**Mean nearest-neighbour distance and surface energy of films that contain tellurium**

This table covers 14 films that contain tellurium. Listed are mean nearest-neighbour distance and surface energy, calculated at the PET-OMat-S level with UPET 0.3.1.

| crystal | crystal structure | film | mean nearest-neighbour distance (Å) | surface energy (J/m²) |
|---|---|---|---|---|
| TeO2(001) | P2_12_12_1 | 8.8 Å | 1.88 | 0.445 |
| In2TeC(11-20) | R3m | 3.9 Å | 2.31 | 0.349 |
| CoTe(11-20) | NiAs type | 3.9 Å | 2.51 | 0.201 |
| ZnInAsTe(11-20) | R3m | 6.4 Å | 2.56 | 0.376 |
| RhTe2(11-20) | CdI2 type | 9.8 Å | 2.59 | 0.725 |
| Ge2SnTe2S(010) | Cm | 6.3 Å | 2.63 | 0.336 |
| BiSb3Te3Se3(010) | Cm | 6.3 Å | 2.72 | 0.347 |
| LiInTe2(110) | I-42d | 9.2 Å | 2.75 | 0.276 |
| CrGeTe2(10-10) | P-3m1 | 14.4 Å | 2.82 | 0.176 |
| CdTe(10-10) | wurtzite | 15.8 Å | 2.83 | 0.170 |
| GeSnTe2(010) | Cm | 12.9 Å | 2.86 | 0.211 |
| TaTe4(110) | P4/mcc | 18.4 Å | 2.87 | 0.137 |
| PbTe(001) | rock salt | 13.1 Å | 3.08 | 0.102 |
| LaTe(001) | rock salt | 9.7 Å | 3.16 | 0.327 |

Surface energy generally runs against mean nearest-neighbour distance: crystals whose mean nearest-neighbour distance is larger mostly have a lower surface energy. An exception: BiSb3Te3Se3(010) has a mean nearest-neighbour distance of 2.72 Å against 2.51 Å for CoTe(11-20), so the larger value, but a surface energy of 0.347 J/m² against 0.201 J/m², which is higher. The same deviation appears for LaTe(001) and CrGeTe2(10-10). With 3.16 Å against 2.82 Å, the mean nearest-neighbour distance of LaTe(001) is larger. Its surface energy, 0.327 J/m², is nevertheless higher than that of CrGeTe2(10-10), 0.176 J/m². ZnInAsTe(11-20) (mean nearest-neighbour distance 2.56 Å, surface energy 0.376 J/m²) and RhTe2(11-20) (mean nearest-neighbour distance 2.59 Å, surface energy 0.725 J/m²) match closely in mean nearest-neighbour distance but not in surface energy.